### Computed density of states at the Fermi level, formation energy, mean nearest-neighbour distance and lattice parameter c of crystals of space group R-3m that contain oxygen

This table gives the density of states at the Fermi level, formation energy, mean nearest-neighbour distance and lattice parameter c of 8 crystals of space group R-3m that contain oxygen. Every value was computed with PBEsol using VASP 6.6.1.

\begin{tabular}{lrrrr}
\hline
crystal & DOS at the Fermi level (states/eV per atom) & formation energy (eV/atom) & mean nearest-neighbour distance (Å) & c (Å) \\
\hline
LiMoO2 & 0.2 & -1.98 & 2.065 & 16.036 \\
MgCrO2 & 0.4 & -1.89 & 2.076 & 14.608 \\
MgFeO2 & 0.4 & -1.86 & 2.094 & 14.962 \\
LiWO2 & 0.2 & -1.86 & 2.071 & 16.289 \\
MgCoO2 & 0.7 & -1.72 & 2.081 & 14.677 \\
MgCuO2 & 0.9 & -1.57 & 2.097 & 14.398 \\
LiNiO2 & 0.6 & -1.36 & 1.985 & 13.992 \\
V2CO & 0.5 & -1.27 & 2.033 & 14.591 \\
\hline
\end{tabular}

Across the table, density of states at the Fermi level mostly falls as lattice parameter c increases, so a larger lattice parameter c tends to mean a lower density of states at the Fermi level. Consider MgCoO2 and V2CO. Although the lattice parameter c of MgCoO2 is larger (14.677 Å against 14.591 Å), its density of states at the Fermi level is higher: 0.7 states/eV per atom against 0.5 states/eV per atom.